## Crystals of the WC type that contain nitrogen: band gaps

We calculated the band gaps of 6 crystals of the WC type that contain nitrogen with r2SCAN. The calculations were run in Quantum ESPRESSO 7.5. The results are in the table. The relaxation of the structures was done beforehand, with PBE. The mean atomic mass follows from the formula alone. It is not a result of the calculations.

```
crystal,mean atomic mass (u),band gap (eV)
YN,51.5,0.251
ScN,29.5,0.233
NbN,53.5,0.000
AlN,20.5,0.733
VN,32.5,0.000
MoN,55.0,0.000
```

The mean atomic mass and the band gap tend to move in opposite directions. A crystal with a higher mean atomic mass usually has a smaller band gap. Compare YN with ScN. The mean atomic mass is higher for YN (51.5 u) than for ScN (29.5 u). But the band gap of YN (0.251 eV) is larger than that of ScN (0.233 eV).